## Table of elastic constant C33 and bulk modulus for crystals that contain chromium

The table lists 17 crystals that contain chromium with their elastic constant C33 and bulk modulus. All values were calculated with MACE-MPA-0 in MACE 0.3.16.

```
crystal            C33 (GPa)  bulk modulus (GPa)
Cr2WMoN4 (P3m1)          752               373.8
CrMoN2 (P3m1)            745               365.5
CrB2 (P6_3/mmc)          682               322.4
Nb4CrN5 (P-6m2)          696               319.1
VCrCN (P4/mmm)           612               282.3
CrBeN2 (P6_3/mmc)        579               278.5
TaCr4CN4 (P3m1)          572               260.3
Zr2HfCrN4 (P4mm)         468               251.6
CrIr (P4/mmm)            473               245.0
Hf3CrC2N2 (P4mm)         489               241.6
HfTi4Cr2N7 (R3m)         352               229.7
ZrCrN2 (R-3m)            332               222.0
VCrO3 (R32)              283               204.8
ZrCrN2 (P-3m1)           496               188.8
Cr3MoSi4 (R3)            351               183.9
TiCrSiN (R3m)            286               142.4
CaLu2CrO6 (R-3)          168               114.9
```

Cr2WMoN4 has the highest bulk modulus in the table, 373.8 GPa. CaLu2CrO6 has the lowest, 114.9 GPa. In most cases, a crystal with a higher elastic constant C33 also has a higher bulk modulus. This is a tendency, not a law. Compare ZrCrN2 (P-3m1) and Zr2HfCrN4: elastic constant C33 496 GPa and 468 GPa, bulk modulus 188.8 GPa and 251.6 GPa. Here the crystal with the higher elastic constant C33 has the lower bulk modulus, against the trend. Cr3MoSi4 and VCrO3 also break the trend. The elastic constant C33 of Cr3MoSi4 is higher, at 351 GPa against 283 GPa. But the bulk modulus of Cr3MoSi4 is lower, at 183.9 GPa against 204.8 GPa. The mean bulk modulus is 307.7 GPa for the 3 crystals that contain molybdenum, and 236.0 GPa for the rest.